Films that contain silicon: calculated density of states near the Fermi level, work function, surface energy and mean nearest-neighbour distance

This table summarises the density of states near the Fermi level, work function, surface energy and mean nearest-neighbour distance of 7 films that contain silicon. Each value comes from a PBEsol calculation run in VASP 6.6.1.

| crystal | crystal structure | film | DOS within 0.2 eV of the Fermi level (states/eV per atom) | work function (eV) | surface energy (J/m²) | mean nearest-neighbour distance (Å) |
|---|---|---|---|---|---|---|
| Si7C(11-20) | R3m | 9.1 Å | 0.26 | 4.95 | 1.079 | 2.164 |
| HfCo2Si2(100) | I4/mmm | 7.4 Å | 0.97 | 4.66 | 2.890 | 2.315 |
| NiSi2(0001) | CdI2 type | 21.2 Å | 0.43 | 5.41 | 1.774 | 2.358 |
| Pd4SiGe(100) | C2/m | 6.6 Å | 0.35 | 4.45 | 1.099 | 2.407 |
| NdRh2Si2(100) | I4/mmm | 8.0 Å | 0.54 | 4.14 | 2.015 | 2.495 |
| Ce2NiSi3(11-20) | P-6m2 | 6.0 Å | 1.65 | 3.72 | 1.603 | 2.496 |
| TiPtSi2(010) | Pmn2_1 | 11.2 Å | 0.76 | 4.03 | 1.760 | 2.497 |

Of the crystals listed, TiPtSi2(010) has the largest mean nearest-neighbour distance (2.497 Å) and Si7C(11-20) the smallest (2.164 Å). The mean nearest-neighbour distance and the work function broadly move in opposite directions: crystals with a larger mean nearest-neighbour distance mostly show a smaller work function. Compare NiSi2(0001) with Si7C(11-20): the former has the larger mean nearest-neighbour distance, at 2.358 Å against 2.164 Å, but its work function of 5.41 eV is larger than the 4.95 eV of Si7C(11-20).